**Calculated values of density of states near the Fermi level and formation energy across crystals that contain cadmium**

For 12 crystals that contain cadmium, we report the density of states near the Fermi level and formation energy as obtained from calculations with LDA, run in VASP 6.6.1.

\begin{tabular}{lrrr}
\hline
crystal & structure & DOS within 0.2 eV of the Fermi level (states/eV per atom) & formation energy (eV/atom) \\
\hline
CdGeBi2 & P-4m2 & 0.523 & 0.1646 \\
Cd4SnTe2S3 & I4mm & 0.208 & -0.4100 \\
Mg2CdAu & Heusler & 0.276 & -0.3931 \\
CdSiSb2 & P3m1 & 0.434 & 0.2185 \\
ZnCd2Pt & P4/mmm & 0.336 & -0.1313 \\
Cd5Te3Se2 & R-3m & 0.336 & -0.3156 \\
ScCd3C & Pm-3m & 0.437 & 0.7752 \\
MgCdTeSe & P4/mmm & 0.162 & -0.6646 \\
SrMgScCd & P4mm & 0.972 & -0.1614 \\
CaCdGe & P-62m & 0.100 & -0.5797 \\
CdHgO2 & P4/nmm & 0.131 & -0.8545 \\
CdGeN2 & R-3m & 0.177 & 0.6290 \\
\hline
\end{tabular}

The density of states near the Fermi level ranges from 0.100 states/eV per atom for CaCdGe up to 0.972 states/eV per atom for SrMgScCd. Looking at the density of states near the Fermi level and the formation energy side by side, the two tend to increase together: a higher density of states near the Fermi level mostly comes with a higher formation energy. One departure from this trend is SrMgScCd: its density of states near the Fermi level of 0.972 states/eV per atom is higher than that of CdGeN2 (0.177 states/eV per atom), yet its formation energy, -0.1614 eV/atom, is lower than the 0.6290 eV/atom of CdGeN2.